Densities of states near the Fermi level for a set of crystals that contain tungsten

So far, 14 crystals that contain tungsten have been calculated with PW91 in GPAW 26.7.0, and their densities of states near the Fermi level are listed in the table. As input, the calculations used structures previously relaxed with PBEsol. As for the mean atomic mass, it is given by the formula rather than computed.

```
crystal	mean atomic mass (u)	DOS within 0.2 eV of the Fermi level (states/eV per atom)
W2B (I4/mcm)	126.2	0.574
WSiC2 (P6_3mc)	59.0	0.458
TaCo4Ir2W (Amm2)	123.1	0.756
Ti2WSi6 (C2/m)	49.8	0.395
WSi2 (I4/mmm)	80.0	0.084
VWC (Pmn2_1)	82.3	0.517
MnWO4 (Cmmm)	50.5	0.338
WAs (I4_1md)	129.4	0.627
TiAl3Ni3W (R3m)	61.1	0.468
NbW2Si6 (C222)	69.9	0.248
HfWN2 (P3m1)	97.6	0.255
TiWO5 (Amm2)	44.5	0.077
TaWMo2P4 (P3m1)	85.1	0.813
TiW3 (R-3m)	149.8	0.861
```

Where the mean atomic mass is higher, the density of states near the Fermi level is usually higher too. The trend does not hold for WSi2 and Ti2WSi6. Although WSi2 has the higher mean atomic mass (80.0 u against 49.8 u), its density of states near the Fermi level is lower: 0.084 states/eV per atom against 0.395 states/eV per atom. One more exception appears for HfWN2 and TiAl3Ni3W. Even though HfWN2 has the higher mean atomic mass, 97.6 u versus 61.1 u for TiAl3Ni3W, the density of states near the Fermi level of HfWN2 is lower, with 0.255 states/eV per atom versus 0.468 states/eV per atom. The 4 crystals that contain silicon have a mean density of states near the Fermi level of 0.296 states/eV per atom, and the others one of 0.529 states/eV per atom.